Computed distance to the site's neighbours and density of states near the Fermi level of indium-doped crystals that contain carbon

For each of 10 indium-doped crystals that contain carbon, the distance to the site's neighbours and density of states near the Fermi level were calculated with r2SCAN in the unnamed code and entered in the table below.

```
crystal	crystal structure	defect	mean distance to neighbours (Å)	DOS within 0.4 eV of the Fermi level (states/eV per atom)
Ti3AlC	Pm-3m	In-doped, cell of 35 atoms	3.0017	0.65
Y3Ti3Al2C2	P4mm	In-doped, cell of 30 atoms	3.1896	0.64
TaW2C	R-3m	In-doped, cell of 28 atoms	2.9798	0.46
Y3SnC	Pm-3m	In-doped, cell of 40 atoms	3.4531	0.40
TaC	rock salt	In-doped, cell of 54 atoms	2.2972	0.27
TaSi4C5	P3m1	In-doped, cell of 70 atoms	2.1717	0.18
TaSiC2	P3m1	In-doped, cell of 32 atoms	2.1779	0.17
Si9GeC2	Cm	In-doped, cell of 24 atoms	2.1747	0.17
Si2GeSnC2	P3m1	In-doped, cell of 36 atoms	2.1892	0.11
Si8GeC7	Pm	In-doped, cell of 32 atoms	2.1900	0.01
```

- On the whole, the distance to the site's neighbours is larger where the density of states near the Fermi level is higher.
- An exception is In-doped TaSi4C5: its density of states near the Fermi level is higher than that of In-doped Si8GeC7 (0.18 states/eV per atom against 0.01 states/eV per atom), yet its distance to the site's neighbours is smaller (2.1717 Å against 2.1900 Å).
- For the 5 crystals that contain silicon, the mean distance to the site's neighbours comes to 2.1807 Å. The remaining crystals average 2.9843 Å.